**Computed density, mean nearest-neighbour distance and formation energy for crystals that contain lead**

These are calculated values, not measured ones: density, mean nearest-neighbour distance and formation energy for 7 crystals that contain lead, computed with r2SCAN using VASP 6.6.1.

\begin{tabular}{lrrr}
\hline
crystal & density (g/cm³) & mean nearest-neighbour distance (Å) & formation energy (eV/atom) \\
\hline
Li2Pb5 (P4/mbm) & 9.3 & 3.143 & -0.1707 \\
HgPbSe2 (P-4m2) & 6.8 & 2.766 & -0.3190 \\
Sn2Pb2P2BrCl (P2/m) & 6.2 & 2.915 & -0.4266 \\
ZnPb2Te2Se (P3m1) & 7.2 & 2.870 & -0.4501 \\
K2PbPBr (Cmmm) & 3.7 & 2.986 & -0.7215 \\
Zr2SnPb3O9 (Cm) & 8.2 & 2.116 & -2.3901 \\
Sr2HfPbO6 (Pmm2) & 7.5 & 2.188 & -2.7778 \\
\hline
\end{tabular}

K2PbPBr sits at the low end with a density of 3.7 g/cm³, and Li2Pb5 at the high end with 9.3 g/cm³. The density does not follow the mean nearest-neighbour distance in any clear way across these crystals.